## Calculated density and lattice parameter a for crystals of space group P6/mmm that contain platinum

In this exercise we look at 8 crystals of space group P6/mmm that contain platinum. Their density and lattice parameter a were calculated with SevenNet-0, using SevenNet, and are listed in the table.

| crystal | density (g/cm³) | a (Å) |
|---|---|---|
| YbPt5 | 17.3 | 5.355 |
| LaPt5 | 16.1 | 5.457 |
| NaPt3C | 13.7 | 5.566 |
| YPt5 | 15.9 | 5.361 |
| NaPt3B | 13.5 | 5.610 |
| CaPt6B2 | 13.5 | 5.631 |
| SrPt6B2 | 13.7 | 5.713 |
| BaPt5 | 15.4 | 5.636 |

Looking at the lattice parameter a column, the largest value belongs to SrPt6B2 (5.713 Å) and the smallest to YbPt5 (5.355 Å). A larger lattice parameter a mostly goes with a lower density in this table. Against this tendency, SrPt6B2 has a larger lattice parameter a than NaPt3B (5.713 Å against 5.610 Å) and still a higher density (13.7 g/cm³ against 13.5 g/cm³). Grouping the crystals helps here: the 3 that contain boron have a mean lattice parameter a of 5.651 Å, the rest a mean of 5.475 Å.